# Electron affinity, ionisation energy and band gap, computed for single layers

This table lists electron affinity, ionisation energy and band gap for 7 single layers, all calculated with PW91 in PySCF. The geometries come from an earlier relaxation with r2SCAN.

| crystal | electron affinity (eV) | ionisation energy (eV) | band gap (eV) |
|---|---|---|---|
| WMoS4 | 4.2 | 5.9 | 1.64 |
| GeS | 3.2 | 5.0 | 1.74 |
| PbS | 2.8 | 4.5 | 1.74 |
| WMoSeS3 | 4.1 | 5.7 | 1.65 |
| SnS | 3.2 | 4.8 | 1.57 |
| WMoSe4 | 3.8 | 5.3 | 1.46 |
| ZrSeS | 5.4 | 6.0 | 0.65 |

The largest electron affinity in the table belongs to ZrSeS, at 5.4 eV, and the smallest to PbS, at 2.8 eV. Roughly speaking, crystals with a higher ionisation energy tend to have a larger electron affinity too. If you split off the 3 crystals that contain selenium, their average electron affinity is 4.4 eV, compared with 3.4 eV for the others.